Data on point defects in crystals that contain ruthenium: outward shift of the neighbours and maximum shift of a host atom

This table gives outward shift of the neighbours and maximum shift of a host atom for 19 point defects in crystals that contain ruthenium. They were computed in VASP 6.6.1 at the PBEsol level.

<table>
<tr><th>crystal</th><th>crystal structure</th><th>defect</th><th>mean outward shift of neighbours (Å)</th><th>max. shift of a host atom (Å)</th></tr>
<tr><td>SrRuBi2</td><td>I4/mmm</td><td>Bi vacancy (8-fold site), cell of 31 atoms</td><td>-0.081</td><td>0.675</td></tr>
<tr><td>LiRuN</td><td>P6_3mc</td><td>Li-on-Ru antisite, +1.6% biaxial strain in the (0001) plane, cell of 24 atoms</td><td>0.137</td><td>0.585</td></tr>
<tr><td>Ru4SiPb3</td><td>R3</td><td>Pb-on-Si antisite, cell of 32 atoms</td><td>0.346</td><td>0.411</td></tr>
<tr><td>AlCoNiRu</td><td>F-43m</td><td>Al vacancy, cell of 31 atoms</td><td>-0.223</td><td>0.340</td></tr>
<tr><td>Sr2HfRuO6</td><td>I4/m</td><td>Sr vacancy, cell of 29 atoms</td><td>0.041</td><td>0.326</td></tr>
<tr><td>Al4RuOs</td><td>C2/m</td><td>Al vacancy (next to 9 Al, 3 Os and 2 Ru), cell of 35 atoms</td><td>-0.036</td><td>0.250</td></tr>
<tr><td>Ti2TaNbRu4</td><td>R-3m</td><td>Ru-on-Ta antisite, cell of 32 atoms</td><td>0.114</td><td>0.200</td></tr>
<tr><td>HfRuP</td><td>P-62m</td><td>P vacancy (next to 6 Hf and 3 Ru), cell of 26 atoms</td><td>-0.076</td><td>0.190</td></tr>
<tr><td>HfTiRuN3</td><td>P3m1</td><td>Ti vacancy, cell of 23 atoms</td><td>0.065</td><td>0.179</td></tr>
<tr><td>Ba3ZnRu2O9</td><td>P-3m1</td><td>O vacancy (next to 2 Ru), cell of 29 atoms</td><td>0.112</td><td>0.133</td></tr>
<tr><td>Pt5Ru3</td><td>C2/m</td><td>Ru vacancy (next to 4 Pt and 8 Ru), cell of 23 atoms</td><td>-0.022</td><td>0.097</td></tr>
<tr><td>RuGe</td><td>CsCl type</td><td>Ru-on-Ge antisite, cell of 32 atoms</td><td>0.007</td><td>0.058</td></tr>
<tr><td>Ru3Sb</td><td>Cu3Au type</td><td>Ru vacancy, cell of 31 atoms</td><td>-0.006</td><td>0.041</td></tr>
<tr><td>RuO2</td><td>P4_2/mnm</td><td>O vacancy, cell of 23 atoms</td><td>-0.012</td><td>0.038</td></tr>
<tr><td>TiNbAl2Ru4</td><td>P4/mmm</td><td>Ti-on-Al antisite (site 2 of 2), cell of 32 atoms</td><td>-0.019</td><td>0.035</td></tr>
<tr><td>Ru</td><td>fcc</td><td>Ru vacancy, cell of 26 atoms</td><td>0.027</td><td>0.027</td></tr>
<tr><td>MnRu3</td><td>P6_3/mmc</td><td>Mn vacancy, cell of 23 atoms</td><td>-0.001</td><td>0.027</td></tr>
<tr><td>IrRuO4</td><td>Cmmm</td><td>Ru-on-Ir antisite, −1.5% biaxial strain in the (100) plane, cell of 24 atoms</td><td>-0.015</td><td>0.021</td></tr>
<tr><td>YRu2Si2</td><td>I4/mmm</td><td>Y vacancy, cell of 24 atoms</td><td>0.000</td><td>0.018</td></tr>
</table>

No clear connection between the outward shift of the neighbours and the maximum shift of a host atom appears in these data. The largest maximum shift of a host atom in the table belongs to the Bi vacancy in SrRuBi2, at 0.675 Å, and the smallest to the Y vacancy in YRu2Si2, at 0.018 Å.